The elastic constant C11 and band gap of 7 crystals that contain magnesium were calculated with SIESTA 5.4.2 at the revPBE+D3 level and are collected in the table.

```json
[
  {"crystal": "MgI2 (R-3m)", "C11 (GPa)": 59.53, "band gap (eV)": 3.4},
  {"crystal": "MgHg2Te2Se (P3m1)", "C11 (GPa)": 62.41, "band gap (eV)": 0.0},
  {"crystal": "MgSiN2 (I-42d)", "C11 (GPa)": 316.05, "band gap (eV)": 3.6},
  {"crystal": "MgCd2Te2Se (P3m1)", "C11 (GPa)": 59.25, "band gap (eV)": 0.7},
  {"crystal": "MgZn2Te2Se (P3m1)", "C11 (GPa)": 70.84, "band gap (eV)": 0.8},
  {"crystal": "MgCl2 (R-3m)", "C11 (GPa)": 71.79, "band gap (eV)": 5.6},
  {"crystal": "MgBr2 (R-3m)", "C11 (GPa)": 73.04, "band gap (eV)": 4.6}
]
```

The elastic constant C11 ranges from 59.25 GPa for MgCd2Te2Se to 316.05 GPa for MgSiN2. In most cases a crystal with a higher elastic constant C11 also has a larger band gap. Compare MgSiN2 and MgCl2: 316.05 GPa against 71.79 GPa for the elastic constant C11, but 3.6 eV against 5.6 eV for the band gap, so the band gap of MgSiN2 is smaller despite its higher elastic constant C11.